# Young's modulus, bulk modulus and elastic constant C44 of crystals that contain iron, a worked exercise

We begin with a table of 17 crystals that contain iron, giving the Young's modulus, bulk modulus and elastic constant C44 of each as calculated with PBEsol in the program VASP.

```
crystal          structure  Young's modulus (GPa)  bulk modulus (GPa)  C44 (GPa)
Sr2YFeO6             Fm-3m                    162                 153         45
AlFe3H               Pm-3m                    185                 202        102
V2CrFe              P4/mmm                    256                 244         66
HfVFe2             Heusler                    161                 202         46
KFeF3     cubic perovskite                     79                  80         24
GaFe3C               Pm-3m                    282                 251         73
Ti2Fe               I4/mcm                     65                 157         23
VFeP          half-Heusler                    306                 235        128
Fe2Ni3Pt            P4/mmm                    251                 225        126
AlFe3B               Pm-3m                    273                 211         74
FeSe2                 Pa-3                    269                 146         94
FeCo               WC type                    401                 307        119
TiInFeCo             F-43m                    243                 190        100
MnFePdSi             F-43m                    193                 213        100
Sc2Fe               I4/mcm                     61                  94          9
GaFe             CsCl type                    238                 200        137
Zn2FeH6              Fm-3m                     94                 109         33
```

At one end of the range of bulk moduli stands FeCo, with 307 GPa. At the other end is KFeF3, with 80 GPa. Crystals with a higher Young's modulus tend, on the whole, to have a higher bulk modulus as well. This does not hold for every pair. Although the Young's modulus of FeSe2 (269 GPa) is higher than that of AlFe3H (185 GPa), the bulk modulus of FeSe2 is lower: 146 GPa against 202 GPa.